### Density and mean nearest-neighbour distance for a set of crystals of space group Pmn2_1

The table lists the density and mean nearest-neighbour distance of 12 crystals of space group Pmn2_1, calculated with CHGNet 0.3.0 in the chgnet package. The mean atomic mass is simply worked out from the formula, not obtained from the calculations.

| crystal | density (g/cm³) | mean nearest-neighbour distance (Å) | mean atomic mass (u) |
|---|---|---|---|
| GaAl3N4 | 3.943 | 1.910 | 25.8 |
| TiGeO4 | 4.995 | 1.929 | 30.7 |
| MnCoB2 | 6.996 | 1.973 | 33.9 |
| ZrGeO4 | 5.484 | 1.978 | 38.0 |
| VWO5 | 5.555 | 1.838 | 45.0 |
| ZrSnO4 | 5.832 | 2.104 | 45.7 |
| HfGeO4 | 7.785 | 1.967 | 52.5 |
| NiPdSiGe | 7.667 | 2.393 | 66.5 |
| PdPtSi2 | 9.694 | 2.445 | 89.4 |
| CuAg2Sn | 9.306 | 2.858 | 99.5 |
| PtIrSiGe | 12.895 | 2.450 | 122.0 |
| Pt2SiGe | 12.281 | 2.497 | 122.7 |

With 2.858 Å, the mean nearest-neighbour distance of CuAg2Sn is the largest in the table. The mean nearest-neighbour distance of VWO5, 1.838 Å, is the smallest. As a tendency, a larger mean nearest-neighbour distance goes with a higher mean atomic mass. A few crystals may depart from it. Compare TiGeO4 with VWO5: the mean nearest-neighbour distance is larger for TiGeO4 (1.929 Å) than for VWO5 (1.838 Å), while the mean atomic mass of TiGeO4 (30.7 u) is lower than that of VWO5 (45.0 u). This is an exception to the tendency. ZrGeO4 and HfGeO4 also go against the tendency. The mean nearest-neighbour distance of ZrGeO4 is larger, 1.978 Å compared with 1.967 Å, but its mean atomic mass is lower, with 38.0 u against 52.5 u for HfGeO4. Consider TiGeO4 1.929 Å, ZrGeO4 1.978 Å, HfGeO4 1.967 Å. Moving one element down its group changes the mean nearest-neighbour distance, but not always in the same direction.